Listed here are the layer spacing, minimum direct gap and interlayer binding energy of 9 sheets that contain selenium. All values were obtained from LDA calculations run in CP2K.

| crystal | form | layer spacing (Å) | minimum direct gap (eV) | binding energy of the two layers (J/m²) |
|---|---|---|---|---|
| BiSbTeSe2 | parallel, Se over Se | 10.6022 | 0.80 | 0.118 |
| Bi2Se3 | parallel, Se over Bi | 9.7098 | 0.58 | 0.203 |
| GaSbSe2S | turned 180°, Se over Sb | 9.0578 | 0.85 | 0.212 |
| GaInSe2 | turned 180°, Se over Se | 8.8230 | 1.29 | 0.077 |
| InSe | parallel, Se over a hollow | 8.2268 | 1.08 | 0.164 |
| In2SeS | parallel, S over In | 8.0630 | 1.18 | 0.174 |
| Ga2SeS | parallel, Se over Ga | 7.7523 | 1.72 | 0.154 |
| MoSe2 | turned 180°, Se over Se | 7.0396 | 1.63 | 0.117 |
| MoTeSe | parallel, Te over a hollow | 6.6164 | 0.89 | 0.259 |

Where a crystal has a larger minimum direct gap than another, its layer spacing is in most cases smaller. A counterexample is given by GaInSe2 and MoTeSe. Although GaInSe2 has the larger minimum direct gap (1.29 eV against 0.89 eV), a larger layer spacing is obtained for it (8.8230 Å against 6.6164 Å). In terms of minimum direct gap, Ga2SeS comes out on top with 1.72 eV, and Bi2Se3 at the bottom with 0.58 eV.